**Crystals that contain vanadium: Debye temperature, formation energy, volume per atom and maximum atomic spin moment**

Here we collect 6 crystals that contain vanadium and list their Debye temperature, formation energy, volume per atom and maximum atomic spin moment. All values were calculated with r2SCAN, using VASP 6.6.1.

```
crystal,structure,elastic Debye temperature (K),formation energy (eV/atom),volume per atom (Å³),max. spin moment of an atom (μB)
MgVSe2,C2/m,378.8,-1.20,19.6,2.6
MgVS2,C2/m,530.2,-1.44,16.9,2.5
MgVO3,Cmcm,489.4,-2.86,13.9,1.0
VNiSi,half-Heusler,473.3,-0.37,13.5,1.0
MgVO2,C2/m,801.3,-2.64,9.6,2.5
Ti3VN4,Pm-3m,902.4,-1.80,9.4,1.6
```

A higher Debye temperature usually goes with a smaller volume per atom in this table. This is a tendency, and it has exceptions. The tendency does not hold everywhere. Take MgVS2 and VNiSi: MgVS2 has the higher Debye temperature, 530.2 K against 473.3 K, but its volume per atom of 16.9 Å³ is larger than the 13.5 Å³ of VNiSi.

Going down a group changes one element at a time in MgVO2 801.3 K, MgVS2 530.2 K, MgVSe2 378.8 K, and the Debye temperature decreases at every step. If we sort the table by Debye temperature, Ti3VN4 comes out on top with 902.4 K and MgVSe2 at the bottom with 378.8 K.